Results for crystals of space group I4/mmm: maximum zone-centre phonon frequency without LO shift, elastic constant C13 and elastic constant C11

Listed below are the calculated maximum zone-centre phonon frequency without LO shift, elastic constant C13 and elastic constant C11 of 15 crystals of space group I4/mmm. All values come from MEAM calculations carried out in LAMMPS.

```
crystal,"max. phonon at Γ, no LO shift (cm⁻¹)",C13 (GPa),C11 (GPa)
Al3Fe4,357.86,100,132.3
Co2Cu,226.20,144,288.9
Co4Pd,294.49,159,370.0
Pd8Mo,208.91,188,302.8
Fe4Ni,276.05,151,205.1
CoCu2,213.46,136,254.5
V3Ni2,391.79,137,275.8
Co3Pd2,316.30,152,421.5
Ni5Pd3,274.60,157,303.1
Fe2Ni,242.22,150,271.9
FeCo8,273.38,165,336.6
FeCo2Ni2,418.14,208,349.9
Co2Ni,279.83,158,333.4
CoNi3,317.91,156,272.4
V8Pt,271.90,131,236.8
```

In most cases, the crystals with a higher elastic constant C13 are also those with a higher elastic constant C11. The tendency does not hold for every pair. For Pd8Mo, the elastic constant C13 is higher than for Co3Pd2 (188 GPa and 152 GPa), but the elastic constant C11 is lower (302.8 GPa and 421.5 GPa). Similarly, Fe4Ni and V3Ni2 do not conform. The elastic constant C13 of Fe4Ni, 151 GPa, is higher than the 137 GPa of V3Ni2. Even so, the elastic constant C11 of Fe4Ni (205.1 GPa) is lower than that of V3Ni2 (275.8 GPa). Of all crystals listed, FeCo2Ni2 has the highest elastic constant C13 (208 GPa), while Al3Fe4 has the lowest (100 GPa). For Co3Pd2 and Fe2Ni, the elastic constant C13 is nearly equal (152 GPa and 150 GPa), while the elastic constant C11 differs markedly (421.5 GPa and 271.9 GPa).